**On the mean nearest-neighbour distance and energy above the bulk of sheets that contain tellurium**

We calculated the mean nearest-neighbour distance and energy above the bulk of 10 sheets that contain tellurium with LDA, running CP2K, and the values are set out in the table below.

| crystal | form | mean nearest-neighbour distance (Å) | energy above the bulk (J/m²) |
|---|---|---|---|
| ScGeBiTe4 | single layer | 2.916 | 0.35 |
| Ni2SbTe2 | single layer | 2.548 | 0.40 |
| Mo2Te3Se | 2 layers | 2.611 | 0.25 |
| GeBi2Te2S2 | 2 layers | 2.843 | 0.33 |
| MnBi2Te4 | single layer | 2.942 | 0.27 |
| Sc2Te2Se | 2 layers | 2.785 | 0.27 |
| In3Te4 | single layer | 2.904 | 0.26 |
| Tl2GePbTe2 | single layer | 2.760 | 0.23 |
| Sb2As2Te3Se3 | single layer | 2.614 | 0.46 |
| CuTe | 4 layers | 2.576 | 0.21 |

Of all the crystals listed, Sb2As2Te3Se3 had the highest energy above the bulk and CuTe the lowest. Across these crystals, the mean nearest-neighbour distance did not follow the energy above the bulk in any recognisable way.